Crystals of two elements: effective hole mass, minimum direct gap and effective electron mass

The following table contains calculated values of effective hole mass, minimum direct gap and effective electron mass for 7 crystals of two elements. The calculations were carried out in VASP 6.6.1 with r2SCAN. A different method, r2SCAN+D3(BJ), had been used to relax the crystal structures before these calculations were made. Unlike the other values, the mean atomic mass is not a calculated result. It is taken from the formula.

```
crystal,hole mass (mₑ),minimum direct gap (eV),mean atomic mass (u),electron mass (mₑ)
MoSe2 (P6_3/mmc),0.89,1.50,85,0.578
GaSe (C2/m),0.32,1.83,74,0.296
ZrS2 (CdI2 type),0.79,1.81,52,0.670
MgCl2 (CdI2 type),1.32,6.41,32,0.379
HgBr (I4/mmm),0.72,2.87,140,0.353
HgCl (I4/mmm),1.23,3.34,118,0.595
GaSe (P6_3mc),0.31,1.42,74,0.142
```

The effective hole mass ranges from 0.31 mₑ for GaSe (P6_3mc) to 1.32 mₑ for MgCl2. As a rule, crystals with a larger effective hole mass are seen to have a larger effective electron mass as well, although there are exceptions. The trend does not hold everywhere. Compared with ZrS2, MgCl2 has a larger effective hole mass (1.32 mₑ against 0.79 mₑ), but its effective electron mass is smaller (0.379 mₑ against 0.670 mₑ). For the 3 crystals that contain selenium, the effective hole mass averages 0.51 mₑ. The remaining crystals average 1.02 mₑ.